Calculated band gaps for crystals of three elements

We ran PBEsol0 calculations in VASP 6.6.1 on 10 crystals of three elements, and the table shows the resulting band gaps. The geometries were taken from an earlier relaxation with PBEsol. Unlike the other columns, the mean atomic mass comes straight from the formula rather than from the calculations.

| crystal | mean atomic mass (u) | band gap (eV) |
|---|---|---|
| TiGeO4 (Cmmm) | 30.75 | 3.55 |
| SrTiO3 (I4/mcm) | 36.70 | 4.06 |
| ScIn3O6 (R3) | 48.54 | 4.34 |
| La4Zr3O12 (R-3) | 53.75 | 6.28 |
| In2AsP (P3m1) | 83.88 | 1.54 |
| In4Sb3As (P-4m2) | 112.44 | 0.75 |
| In8Sb7As (Fmm2) | 115.36 | 0.90 |
| Pb2SeS (R-3m) | 131.36 | 1.22 |
| Au8SO3 (P-42m) | 137.98 | 2.33 |
| Hg5Te4S (R3m) | 154.54 | 0.55 |

The mean atomic mass and the band gap broadly move in opposite directions here, with a higher mean atomic mass typically paired with a smaller band gap. The tendency does not hold for La4Zr3O12 and TiGeO4. Although the mean atomic mass of La4Zr3O12 is higher (53.75 u against 30.75 u), its band gap is larger than that of TiGeO4 (6.28 eV against 3.55 eV). The 5 crystals that contain oxygen have a mean band gap of 4.11 eV, while the others average 0.99 eV.